**Formation energy and density of crystals of four elements from calculation**

The formation energy and density shown in the table for 10 crystals of four elements are not measured but computed, using PET-OMat-S as implemented in UPET. A calculation of this sort does not establish that a crystal can be made, and some of the crystals considered here exist only on paper.

| crystal | formation energy (eV/atom) | density (g/cm³) |
|---|---|---|
| Ta4Nb4P3C5 (Cm) | -0.2972 | 9.6 |
| CoCuAgSn (R3m) | 0.1633 | 9.2 |
| MnFe3Co2Ni6 (Pm) | -0.0316 | 8.5 |
| MnFeNi2P2 (Pmn2_1) | -0.5278 | 7.2 |
| Ta3NbSi4C8 (I-4m2) | 0.1671 | 7.1 |
| ZrV2CN2 (P3m1) | -0.9762 | 6.4 |
| Ga3In4AsN6 (R3m) | -0.0409 | 6.2 |
| Zn4Te2SeS (C2/m) | -0.2792 | 6.2 |
| Si2Ge3Sn2C (Fmm2) | 0.2473 | 5.0 |
| Y2Sc4AlN7 (Imm2) | -1.6869 | 4.7 |

The two ends of the table in density are Ta4Nb4P3C5, with 9.6 g/cm³, and Y2Sc4AlN7, with 4.7 g/cm³, the former having the highest density and the latter the lowest density. For this set of crystals, the formation energy and the density vary largely independently of one another. The 3 crystals that contain nitrogen have a mean density of 5.8 g/cm³, compared with 7.5 g/cm³ for the remaining ones.